For 10 point defects in crystals that contain silicon we calculated the maximum shift of a host atom, outward shift of the neighbours and density of states near the Fermi level with LDA in the unnamed plane-wave code, and the table collects the results.

<table>
<tr><th>crystal</th><th>crystal structure</th><th>defect</th><th>max. shift of a host atom (Å)</th><th>mean outward shift of neighbours (Å)</th><th>DOS within 0.4 eV of the Fermi level (states/eV per atom)</th></tr>
<tr><td>SiSn</td><td>Cm</td><td>Sn vacancy (site 4 of 4), cell of 31 atoms</td><td>2.227</td><td>-0.625</td><td>0.202</td></tr>
<tr><td>Si4GeSn3</td><td>P-43m</td><td>Si vacancy, cell of 31 atoms</td><td>0.372</td><td>-0.320</td><td>0.222</td></tr>
<tr><td>NbSiC2</td><td>P6_3mc</td><td>Si-on-Nb antisite, cell of 32 atoms</td><td>0.192</td><td>-0.163</td><td>0.369</td></tr>
<tr><td>SiSn2C</td><td>R3m</td><td>Si vacancy, cell of 27 atoms</td><td>0.472</td><td>-0.105</td><td>0.172</td></tr>
<tr><td>Pt2SiGe</td><td>Pmc2_1</td><td>Ge vacancy, cell of 31 atoms</td><td>0.192</td><td>-0.062</td><td>0.246</td></tr>
<tr><td>CeIr2Si2</td><td>P4/nmm</td><td>Si vacancy (5-fold site), cell of 29 atoms</td><td>0.098</td><td>-0.050</td><td>1.285</td></tr>
<tr><td>PdPtSiGe</td><td>Pm</td><td>Ge vacancy (next to 2 Pd, 4 Pt and 2 Si), cell of 31 atoms</td><td>0.110</td><td>-0.033</td><td>0.257</td></tr>
<tr><td>Hf3Ni2Si3</td><td>Cmcm</td><td>Hf vacancy (16-fold site), cell of 47 atoms</td><td>0.139</td><td>-0.021</td><td>0.529</td></tr>
<tr><td>YIr2Si2</td><td>I4/mmm</td><td>Si-on-Ir antisite, cell of 25 atoms</td><td>0.060</td><td>0.058</td><td>0.348</td></tr>
<tr><td>Si2Pb3C</td><td>I-4m2</td><td>Pb-on-Si antisite, cell of 30 atoms</td><td>0.303</td><td>0.211</td><td>0.247</td></tr>
</table>

The density of states near the Fermi level spans from 0.172 states/eV per atom for the Si vacancy in SiSn2C up to 1.285 states/eV per atom for the Si vacancy in CeIr2Si2. In general, a larger maximum shift of a host atom comes with a lower density of states near the Fermi level in this table, with some exceptions. One pair that breaks the pattern is the Si-on-Nb antisite in NbSiC2 and the Ge vacancy in PdPtSiGe. The maximum shift of a host atom of the Si-on-Nb antisite in NbSiC2 is 0.192 Å and that of the Ge vacancy in PdPtSiGe is 0.110 Å, yet the density of states near the Fermi level of the Si-on-Nb antisite in NbSiC2, 0.369 states/eV per atom, is higher than the 0.257 states/eV per atom of the Ge vacancy in PdPtSiGe.